### Crystals of three elements: density, maximum zone-centre phonon frequency without LO shift and volume per atom

We calculated the density, maximum zone-centre phonon frequency without LO shift and volume per atom of 9 crystals of three elements. The method was PET-OMat-S, and the program was UPET 0.3.1. The calculations do not give the mean atomic mass. We obtain it from the formula.

| crystal | structure | mean atomic mass (u) | density (g/cm³) | max. phonon at Γ, no LO shift (cm⁻¹) | volume per atom (Å³) |
|---|---|---|---|---|---|
| TaSbO5 | Cmcm | 54.7 | 4.8 | 996 | 18.8 |
| TiAlB4 | Pmmm | 19.7 | 3.8 | 941 | 8.5 |
| Zr2NbC | P6_3/mmc | 71.8 | 6.9 | 542 | 17.4 |
| MgMnO2 | P3m1 | 27.8 | 3.5 | 496 | 13.3 |
| CoPtSi2 | Pmc2_1 | 77.5 | 9.6 | 408 | 13.5 |
| LiInS2 | I-42d | 46.5 | 3.3 | 357 | 23.3 |
| GaIn2P3 | Imm2 | 65.4 | 4.4 | 348 | 24.5 |
| GaAlSb2 | R3m | 85.1 | 4.7 | 309 | 30.1 |
| Sr2MgS3 | P-3m1 | 49.3 | 3.4 | 304 | 24.3 |

As a rule, the volume per atom is smaller where the maximum zone-centre phonon frequency without LO shift is higher. The rule does not always hold. MgMnO2 and TaSbO5 are a counterexample. With 996 cm⁻¹ against 496 cm⁻¹, TaSbO5 has the higher maximum zone-centre phonon frequency without LO shift. But its volume per atom is larger: 18.8 Å³, against 13.3 Å³ for MgMnO2. The maximum zone-centre phonon frequency without LO shift ranges from 304 cm⁻¹ for Sr2MgS3 to 996 cm⁻¹ for TaSbO5.